# Calculated band gap, lattice parameter a and density of crystals with the half-Heusler structure

Collected here are the band gap, lattice parameter a and density of 6 crystals with the half-Heusler structure, as obtained from rSCAN calculations in GPAW. No calculation is needed for the mean atomic mass, which is given by the formula.

| crystal | band gap (eV) | mean atomic mass (u) | a (Å) | density (g/cm³) |
|---|---|---|---|---|
| LiAlSi | 0.31 | 20.7 | 5.9159 | 2.0 |
| ScPdSb | 0.34 | 91.0 | 6.3424 | 7.1 |
| VFeBi | 0.62 | 105.3 | 5.8940 | 10.2 |
| NiReP | 0.00 | 92.0 | 5.4727 | 11.2 |
| NiReAs | 0.00 | 106.6 | 5.6148 | 12.0 |
| NiReSb | 0.00 | 122.2 | 5.8393 | 12.2 |

Where the lattice parameter a is larger, the band gap is mostly larger too. Compared with VFeBi, LiAlSi has the larger lattice parameter a (5.9159 Å against 5.8940 Å). Even so, its band gap is smaller: 0.31 eV against 0.62 eV. For LiAlSi, the lattice parameter a is 5.9159 Å and the band gap is 0.31 eV. For VFeBi, the lattice parameter a is nearly the same at 5.8940 Å, while the band gap is clearly different at 0.62 eV. A mean lattice parameter a of 5.6423 Å is found for the 3 crystals that contain rhenium, compared with 6.0508 Å for the others. ScPdSb has the largest lattice parameter a in the table, 6.3424 Å, and NiReP the smallest lattice parameter a, 5.4727 Å.